# A table of lattice parameter b and maximum atomic spin moment for crystals of space group P1

Listed in the table are the lattice parameter b and maximum atomic spin moment of 10 crystals of space group P1, computed with PBE using the VASP code.

<table>
<tr><th>crystal</th><th>b (Å)</th><th>max. spin moment of an atom (μB)</th></tr>
<tr><td>MgMo2P2O10</td><td>5.53</td><td>1.8</td></tr>
<tr><td>MgCr2P2O10</td><td>5.32</td><td>2.0</td></tr>
<tr><td>Mn4FeC2</td><td>4.96</td><td>2.0</td></tr>
<tr><td>NaLiCuW2O8</td><td>5.58</td><td>0.6</td></tr>
<tr><td>V2WMoO8</td><td>4.96</td><td>1.6</td></tr>
<tr><td>TaVTe5Se3</td><td>6.42</td><td>0.7</td></tr>
<tr><td>TaVTeSe7</td><td>6.09</td><td>0.5</td></tr>
<tr><td>MnBeFeNi</td><td>6.47</td><td>2.7</td></tr>
<tr><td>Mn3Cr3Ni16Si7</td><td>7.83</td><td>3.6</td></tr>
<tr><td>Nb2Mn4FeCo</td><td>5.15</td><td>2.8</td></tr>
</table>

Mn3Cr3Ni16Si7 stands out with the largest maximum atomic spin moment in the table (3.6 μB), while the smallest maximum atomic spin moment belongs to TaVTeSe7 (0.5 μB). We looked for a connection between lattice parameter b and maximum atomic spin moment in these data but found none that is clear. Taking the mean maximum atomic spin moment of the 4 crystals that contain manganese gives 2.8 μB, and the same mean for all the others gives 1.2 μB. Although the lattice parameter b is almost equal for TaVTe5Se3 (6.42 Å) and MnBeFeNi (6.47 Å), their maximum atomic spin moment differs clearly, 0.7 μB against 2.7 μB.